### Calculated maximum atomic spin moment and maximum gap near the Fermi level of point defects in crystals that contain nitrogen

Calculations with PBE in VASP 6.6.1 provided the maximum atomic spin moment and maximum gap near the Fermi level of the 8 point defects in crystals that contain nitrogen listed here.

```
crystal     crystal structure                                      defect  max. spin moment of an atom (μB)  max. gap near the Fermi level (eV)
Sc3Al2InN6               P3m1                  Fe-doped, cell of 36 atoms                               3.7                                 1.2
Al2Ga3InN6               P3m1            N interstitial, cell of 37 atoms                               0.4                                 0.4
Si3Ge3N8                 R-3m  Ge vacancy (6-fold site), cell of 27 atoms                               0.4                                 1.3
AlGaIn4N6                  Cm            N interstitial, cell of 37 atoms                               0.4                                 0.4
Al6GaBN8                P-42m  Al vacancy (site 3 of 3), cell of 31 atoms                               0.3                                 1.3
Ge2N2O                 Cmc2_1                                     16.7% H                               0.2                                 1.6
Y3Sc2AlN6                P2/m   Y vacancy (site 1 of 2), cell of 23 atoms                               0.1                                 0.7
ScAlIn2N4               P-42m                                    12.5% Cd                               0.1                                 1.1
```

The 3 crystals that contain gallium have a mean maximum gap near the Fermi level of 0.7 eV. For the others, the mean is 1.2 eV. In this table, the maximum atomic spin moment and the maximum gap near the Fermi level show no clear relation.